## Crystals that contain ruthenium, calculated formation energy and density of states near the Fermi level

The table lists the formation energy and density of states near the Fermi level of 11 crystals that contain ruthenium, calculated with PBEsol in Quantum ESPRESSO 7.5. The column of mean atomic mass follows from composition alone.

| crystal | formation energy (eV/atom) | DOS within 0.2 eV of the Fermi level (states/eV per atom) | mean atomic mass (u) |
|---|---|---|---|
| TiRu2 (Cmmm) | -0.257 | 1.162 | 83.3 |
| AlRhRu (Cmcm) | -0.214 | 1.067 | 77.0 |
| RhRu3 (P-6m2) | -0.003 | 0.813 | 101.5 |
| IrRu3 (Pmm2) | -0.047 | 0.787 | 123.9 |
| AlCuIrRu (P3m1) | -0.074 | 0.647 | 96.0 |
| YRhRu2Si2 (Cmmm) | -0.814 | 0.640 | 75.0 |
| ZrRuP (P-62m) | -1.205 | 0.634 | 74.4 |
| RuW3CN3 (P3m1) | -0.104 | 0.606 | 88.3 |
| ZnPdRuPb (P4mm) | 0.032 | 0.432 | 120.0 |
| Al3NiPtRu (P4mm) | -0.787 | 0.296 | 72.6 |
| HfInIrRu (F-43m) | -0.601 | 0.121 | 146.7 |

ZnPdRuPb shows the highest formation energy, 0.032 eV/atom, while ZrRuP shows the lowest formation energy, -1.205 eV/atom. In most cases, a higher formation energy goes with a higher mean atomic mass. AlCuIrRu and HfInIrRu run against this tendency: AlCuIrRu has the higher formation energy (-0.074 eV/atom against -0.601 eV/atom), yet its mean atomic mass is lower (96.0 u against 146.7 u).